## Maximum atomic spin moment and density of states near the Fermi level of crystals that contain magnesium

For 7 crystals that contain magnesium, we compute the maximum atomic spin moment and density of states near the Fermi level with PBEsol, using VASP 6.6.1, and collect the results in the table below. Before these calculations, we relax the crystal structures with PBE.

```
crystal            max. spin moment of an atom (μB)  DOS within 0.2 eV of the Fermi level (states/eV per atom)
SrMgVO4 (I4mm)                                  0.8                                                      0.335
MgFeSn2H6 (Amm2)                                1.6                                                      0.278
MgMnSn2H6 (Amm2)                                2.7                                                      0.259
Sr2MgReO6 (Fm-3m)                               0.6                                                      0.398
MgCu3O4 (P-43m)                                 0.5                                                      0.918
Sr2MgIrO6 (Fm-3m)                               0.7                                                      0.577
MgFeO2 (P4/mmm)                                 2.6                                                      0.444
```

The highest density of states near the Fermi level we find is that of MgCu3O4, 0.918 states/eV per atom, and the lowest density of states near the Fermi level is that of MgMnSn2H6, 0.259 states/eV per atom. The density of states near the Fermi level and the maximum atomic spin moment mostly move in opposite directions: a higher density of states near the Fermi level usually comes with a smaller maximum atomic spin moment. MgFeO2 does not follow this trend. Its density of states near the Fermi level is higher than that of SrMgVO4 (0.444 states/eV per atom against 0.335 states/eV per atom), but its maximum atomic spin moment is larger (2.6 μB against 0.8 μB).